Ran 10 sheets that contain tellurium in GPAW with PBE+D3(BJ). The table lists the resulting mean nearest-neighbour distance and interlayer binding energy.

| crystal | form | mean nearest-neighbour distance (Å) | binding energy of the two layers (J/m²) |
|---|---|---|---|
| ScSbTeSe2 | turned 180°, Te over Se | 2.7987 | 0.27 |
| In2TeSe | turned 180°, Se over In | 2.7467 | 0.30 |
| ZrTe2 | turned 180°, Te over Te | 2.8862 | 0.32 |
| MoTe2 | turned 180°, Te over Te | 2.7124 | 0.36 |
| WTeSe | turned 180°, Se over Te | 2.6029 | 0.39 |
| WTeS | parallel, S over Te | 2.5225 | 0.39 |
| HfTeSe | turned 180°, Te over Hf | 2.7384 | 0.39 |
| B2TeS2 | parallel, S over a deeper S | 2.0434 | 0.42 |
| MnBi2Te4 | parallel, Te over a deeper Te | 2.9650 | 0.44 |
| Bi2Te3 | parallel, Te over a deeper Te | 3.0935 | 0.45 |

Bi2Te3 has the largest mean nearest-neighbour distance in the table, 3.0935 Å. B2TeS2 has the smallest, 2.0434 Å. In this table, interlayer binding energy does not track mean nearest-neighbour distance in any visible way.